### Table of calculated volume per atom and density for crystals of space group P6_3mc

For 12 crystals of space group P6_3mc, the volume per atom and density were calculated with MACE-MPA-0 using MACE 0.3.16. The results are collected in the following table. The mean atomic mass listed in the table is not a result of the calculations but follows directly from the chemical formula.

\begin{tabular}{lrrr}
\hline
crystal & mean atomic mass (u) & volume per atom (Å³) & density (g/cm³) \\
\hline
KMgAs & 46 & 33.50 & 2.29 \\
NaMgSb & 56 & 32.78 & 2.85 \\
SrIn2SbP & 94 & 30.97 & 5.04 \\
K6ZnS4 & 39 & 29.55 & 2.19 \\
MgIn2SbP & 81 & 26.86 & 5.03 \\
Cd2HgS3 & 87 & 26.59 & 5.43 \\
TaSn & 150 & 24.31 & 10.23 \\
Zn3HgS4 & 66 & 21.78 & 5.00 \\
Ba3GaPO7 & 52 & 18.82 & 4.59 \\
Zn2SnO3 & 50 & 14.38 & 5.73 \\
WC & 98 & 12.07 & 13.47 \\
Li2MnCr3O8 & 25 & 10.00 & 4.19 \\
\hline
\end{tabular}

- There is a general tendency for the mean atomic mass to be higher in crystals with a higher density.
- The tendency does not hold for Zn2SnO3 and MgIn2SbP: with 5.73 g/cm³ the density of Zn2SnO3 is higher than the 5.03 g/cm³ of MgIn2SbP, while the mean atomic mass of Zn2SnO3, 50 u, is lower than that of MgIn2SbP, 81 u.
- The atoms of MgIn2SbP occupy more room than those of Zn2SnO3 (26.86 Å³ against 14.38 Å³ per atom). This accounts for the lower density of MgIn2SbP, even though its atoms are heavier.
- No crystal in the table exceeds the density of WC, which is 13.47 g/cm³, and none falls below that of K6ZnS4, which is 2.19 g/cm³.
- Dividing the table into the 3 crystals that contain magnesium and the remainder gives mean densities of 3.39 g/cm³ and 6.21 g/cm³, respectively.

These results do not demonstrate that all of the crystals can be made, and some exist only as hypothetical structures.